Computed distance to the site's neighbours, density of states near the Fermi level and change in volume per atom of point defects in crystals that contain copper

The distance to the site's neighbours, density of states near the Fermi level and change in volume per atom shown here were obtained from PBEsol calculations in the unnamed code for 7 point defects in crystals that contain copper.

```
crystal  crystal structure                      defect  mean distance to neighbours (Å)  DOS within 0.4 eV of the Fermi level (states/eV per atom)  change in volume (%)
Cu3AsS4              I-42m  Sn-doped, cell of 32 atoms                            2.421                                                        0.3                   1.4
Ba2CuO3               Immm   S-doped, cell of 30 atoms                            2.244                                                        0.1                   4.0
CaCuO2              P4/mmm   F-doped, cell of 32 atoms                            2.004                                                        0.2                   0.9
Cu                     fcc  In-doped, cell of 27 atoms                            2.603                                                        0.3                   3.0
HfCu2P2              P-3m1  Ta-doped, cell of 30 atoms                            2.597                                                        0.2                  -0.9
KCu4S3              P4/mmm  Ba-doped, cell of 32 atoms                            3.522                                                        0.4                  -0.6
Al2Cu               I4/mcm                      25% Cd                            2.695                                                        0.3                   7.9
```

The largest distance to the site's neighbours in the table was found for Ba-doped KCu4S3, at 3.522 Å, while the smallest distance to the site's neighbours was that of F-doped CaCuO2, at 2.004 Å. Crystals with a larger distance to the site's neighbours tended to have a higher density of states near the Fermi level as well. An exception to this was S-doped Ba2CuO3: its distance to the site's neighbours (2.244 Å) was larger than that of F-doped CaCuO2 (2.004 Å), but its density of states near the Fermi level (0.1 states/eV per atom) was lower than that of F-doped CaCuO2 (0.2 states/eV per atom).